Results for phosphorus vacancies: outward shift of the neighbours and maximum shift of a host atom

Listed below are 9 phosphorus vacancies together with their outward shift of the neighbours and maximum shift of a host atom. These quantities were computed with PBE, and the calculations were run in VASP.

```json
[
  {"crystal": "Al6GaBP8", "crystal structure": "P-42m", "defect": "P vacancy (next to 3 Al and 1 Ga), cell of 31 atoms", "mean outward shift of neighbours (Å)": -0.2, "max. shift of a host atom (Å)": 0.374},
  {"crystal": "Ca3PCl3", "crystal structure": "Pm-3m", "defect": "P vacancy, cell of 27 atoms", "mean outward shift of neighbours (Å)": 0.1, "max. shift of a host atom (Å)": 0.055},
  {"crystal": "In3SbP2", "crystal structure": "C222", "defect": "P vacancy (site 2 of 3), cell of 23 atoms", "mean outward shift of neighbours (Å)": -0.2, "max. shift of a host atom (Å)": 0.505},
  {"crystal": "TaNb3P4", "crystal structure": "Pmm2", "defect": "P vacancy (site 2 of 4), cell of 31 atoms", "mean outward shift of neighbours (Å)": 0.0, "max. shift of a host atom (Å)": 0.058},
  {"crystal": "AlGa4As2P3", "crystal structure": "Imm2", "defect": "P vacancy (next to 2 Al and 2 Ga), cell of 29 atoms", "mean outward shift of neighbours (Å)": -0.2, "max. shift of a host atom (Å)": 0.416},
  {"crystal": "GaAlP2", "crystal structure": "P3m1", "defect": "P vacancy (next to 1 Al and 3 Ga), cell of 31 atoms", "mean outward shift of neighbours (Å)": -0.1, "max. shift of a host atom (Å)": 0.211},
  {"crystal": "InPt5P", "crystal structure": "P4/mmm", "defect": "P vacancy, cell of 27 atoms", "mean outward shift of neighbours (Å)": 0.0, "max. shift of a host atom (Å)": 0.058},
  {"crystal": "Ga6AsP5", "crystal structure": "P3m1", "defect": "P vacancy (site 2 of 5), cell of 35 atoms", "mean outward shift of neighbours (Å)": -0.2, "max. shift of a host atom (Å)": 0.248},
  {"crystal": "GaIn4AsP4", "crystal structure": "R3m", "defect": "P vacancy (site 2 of 4), cell of 29 atoms", "mean outward shift of neighbours (Å)": -0.3, "max. shift of a host atom (Å)": 0.556}
]
```

In general, the outward shift of the neighbours tends to be smaller where the maximum shift of a host atom is larger. Among the crystals in the table, the P vacancy in GaIn4AsP4 has the largest maximum shift of a host atom, at 0.556 Å, and the P vacancy in Ca3PCl3 has the smallest maximum shift of a host atom, at 0.055 Å.